Results on effective electron mass and band gap for crystals that contain silicon

Calculations with optB88-vdW in VASP have now been completed for 8 crystals that contain silicon, and the table presents the resulting effective electron mass and band gap. Before the present calculations, PBEsol had been used to relax the crystal structures. It should be stated that the mean atomic mass follows from the formula alone and is not a calculated quantity.

```
crystal    structure  mean atomic mass (u)  electron mass (mₑ)  band gap (eV)
Si2GeO6         C222                  25.0               0.544            4.4
SiO2          P3_221                  20.0               0.503            5.8
Na4SiCS6          C2                  27.0               0.897            1.4
ZrHfSiO6          P2                  43.8               0.600            4.5
ScInSi2O7         C2                  29.8               0.537            3.7
SiGe3O8         C2/m                  31.2               0.289            2.2
Hf3SiO8         C2/m                  57.6               0.710            2.8
SiGe5N8          I-4                  35.9               0.263            2.3
```

The values of effective electron mass are bounded by those of Na4SiCS6 and SiGe5N8, at 0.897 mₑ and 0.263 mₑ respectively. The values of effective electron mass and mean atomic mass do not appear to be related in any systematic way here. A distinction can be drawn between the 3 crystals that contain germanium, with a mean effective electron mass of 0.365 mₑ, and the rest, with 0.649 mₑ.